For 9 crystals of space group Pmmm, the table gives the formation energy, mean nearest-neighbour distance and density of states near the Fermi level as calculated with HSE06 in the unnamed code.

\begin{tabular}{lrrr}
\hline
crystal & formation energy (eV/atom) & mean nearest-neighbour distance (Å) & DOS within 0.2 eV of the Fermi level (states/eV per atom) \\
\hline
TiTa3C4 & -0.85 & 2.196 & 0.3 \\
Hf3TiN4 & -1.76 & 2.211 & 0.3 \\
Hf3NbN4 & -1.59 & 2.218 & 0.3 \\
HfTa3C4 & -0.84 & 2.230 & 0.3 \\
ZrTa3C4 & -0.83 & 2.232 & 0.3 \\
TiAl2NiCu4 & -0.12 & 2.581 & 0.4 \\
Al5Ir & -0.37 & 2.665 & 0.3 \\
Al5Cu & -0.03 & 2.692 & 0.3 \\
CoNiPd4Sn2 & -0.49 & 2.736 & 0.3 \\
\hline
\end{tabular}

The formation energy ranges from -1.76 eV/atom for Hf3TiN4 to -0.03 eV/atom for Al5Cu. In general, the mean nearest-neighbour distance is larger for crystals whose formation energy is higher. One exception is TiAl2NiCu4, whose formation energy (-0.12 eV/atom) is higher than that of CoNiPd4Sn2 (-0.49 eV/atom) while its mean nearest-neighbour distance (2.581 Å) is smaller than that of CoNiPd4Sn2 (2.736 Å). The 3 crystals that contain hafnium have a mean formation energy of -1.40 eV/atom, the others one of -0.45 eV/atom.